This entry holds the volume per atom and formation energy of 8 crystals of space group C2/m, as calculated with PBEsol in CP2K. The mean atomic masses were worked out from the formulas alone.

| crystal | volume per atom (Å³) | formation energy (eV/atom) | mean atomic mass (u) |
|---|---|---|---|
| Ge6Te2Se3S | 23.3 | −0.2231 | 80 |
| Ta2S5 | 29.2 | −0.7061 | 75 |
| Zr6C5 | 13.9 | −0.9308 | 55 |
| Cd2As2O7 | 14.0 | −1.1489 | 44 |
| ZrNb4N5 | 10.9 | −1.3815 | 53 |
| TiNb4N5 | 10.4 | −1.3857 | 49 |
| HfNb4N5 | 10.8 | −1.4146 | 62 |
| Ta6O13 | 13.2 | −2.8135 | 68 |

The highest formation energy in the table belongs to Ge6Te2Se3S (−0.2231 eV/atom), the lowest to Ta6O13 (−2.8135 eV/atom). There is a tendency for formation energy and volume per atom to go up together, with some exceptions. The tendency does not hold for TiNb4N5 and Ta6O13. Although TiNb4N5 has the higher formation energy, −1.3857 eV/atom compared with −2.8135 eV/atom, its volume per atom of 10.4 Å³ is smaller than the 13.2 Å³ of Ta6O13.